The table lists the mean nearest-neighbour distance and density of 10 crystals of space group Pn-3m, calculated with PET-OMAD-S in UPET. The calculations do not produce the mean atomic mass. The formula determines it.

```
crystal   mean atomic mass (u)  mean nearest-neighbour distance (Å)  density (g/cm³)
Ga3CdPt2                 118.6                                 2.62             10.7
Sr2ClF3                   44.6                                 2.67              3.8
Cd3As2                    97.4                                 2.75              6.3
Na3LiTe2                  55.2                                 3.07              3.1
Mg3Bi2                    98.2                                 2.93              5.3
Zn3As2                    69.2                                 2.53              5.8
Hg3As2                   150.3                                 2.78              9.4
Zn3Sb2                    87.9                                 2.71              6.0
KNa3O2                    23.3                                 2.51              2.4
GaCd3Pt2                 132.9                                 2.71             10.8
```

At 10.8 g/cm³, the density of GaCd3Pt2 is the highest in the set. KNa3O2 has the lowest, 2.4 g/cm³. The density and the mean atomic mass mostly increase together across the table. One exception is Zn3Sb2 compared with Mg3Bi2. Its density is higher (6.0 g/cm³ against 5.3 g/cm³), while its mean atomic mass is lower (87.9 u against 98.2 u). Density is mean atomic mass divided by volume per atom. For Mg3Bi2 the volume per atom is 30.96 Å³, against 24.51 Å³ for Zn3Sb2, and this is enough to make Mg3Bi2 the less dense crystal although its atoms are heavier. The density increases step by step along Zn3As2 5.8 g/cm³, Cd3As2 6.3 g/cm³, Hg3As2 9.4 g/cm³, where only one element moves down its group. The mean density is 9.3 g/cm³ over the 3 crystals that contain cadmium and 5.1 g/cm³ over the others.